The table lists 6 crystals of space group Cm that contain nitrogen with their lattice parameter c, Poisson's ratio and volume per atom. All values were calculated with SevenNet-l3i5+D3(BJ) in SevenNet.

```json
[
  {"crystal": "SiGe2Sn3N8", "c (Å)": 6.043, "Poisson's ratio": 0.28, "volume per atom (Å³)": 11.5},
  {"crystal": "ZrHf3N4Cl4", "c (Å)": 6.201, "Poisson's ratio": 0.30, "volume per atom (Å³)": 17.0},
  {"crystal": "Sc3AlInN5", "c (Å)": 7.676, "Poisson's ratio": 0.26, "volume per atom (Å³)": 11.0},
  {"crystal": "Y3AlGa2N6", "c (Å)": 8.092, "Poisson's ratio": 0.37, "volume per atom (Å³)": 14.3},
  {"crystal": "AlGa2As3N6", "c (Å)": 8.220, "Poisson's ratio": 0.31, "volume per atom (Å³)": 13.3},
  {"crystal": "Al2GaB3N6", "c (Å)": 8.479, "Poisson's ratio": 0.28, "volume per atom (Å³)": 8.8}
]
```

Of all crystals in the table, Y3AlGa2N6 has the highest Poisson's ratio and Sc3AlInN5 the lowest. As a tendency, the Poisson's ratio is higher in crystals whose volume per atom is larger. Compare ZrHf3N4Cl4 with Y3AlGa2N6. The volume per atom is 17.0 Å³ for ZrHf3N4Cl4 and 14.3 Å³ for Y3AlGa2N6. The Poisson's ratio is 0.30 for ZrHf3N4Cl4 and 0.37 for Y3AlGa2N6, so it is lower for the crystal with the larger volume per atom.